The shear modulus and lattice parameter a given below for 12 crystals of space group Pmmm that contain platinum were obtained from MACE-MPA-0 calculations performed with MACE.

```
crystal,shear modulus (GPa),a (Å)
Zn3Pt3Si2,17.9,3.9704
Fe2CoNi2Pt3,99.6,3.7885
Fe3Ni5Pt3Ir,95.3,3.7796
TiCoPtRu,105.5,3.6978
Fe2Ni3Pt3,91.4,3.6840
Fe2CoNi2Pd2Pt,86.4,3.6509
Lu2CoPtC2,69.5,3.5941
Hf4AlGaPt2,47.9,3.0549
MnCoPt2,88.1,2.7936
FeNiPt2,88.0,2.7455
FePt2Mo,119.6,2.7374
CoNiPt2,97.0,2.7088
```

For the crystals considered here, knowing the shear modulus gives little indication of the lattice parameter a. Of the crystals listed, 6 contain iron. Their shear modulus averages 96.7 GPa, whereas the remaining crystals average 71.0 GPa.